**Computed formation energy, lattice parameter a and density for crystals of space group P6_422**

Below are formation energy, lattice parameter a and density for 6 crystals of space group P6_422. All numbers come from our own SevenNet-0 calculations in SevenNet 0.13.0.

| crystal | formation energy (eV/atom) | a (Å) | density (g/cm³) |
|---|---|---|---|
| WSn2 | 0.6481 | 5.3779 | 11.66 |
| AlPO4 | −2.6913 | 5.1645 | 2.32 |
| NbSi2 | −0.5628 | 4.8207 | 5.58 |
| TaSi2 | −0.4822 | 4.8088 | 8.94 |
| WSi2 | −0.3768 | 4.6273 | 9.72 |
| CrSi2 | −0.4095 | 4.4067 | 5.04 |

The lattice parameter a spans from 4.4067 Å for CrSi2 to 5.3779 Å for WSn2. For this set, knowing the density tells us little about the lattice parameter a.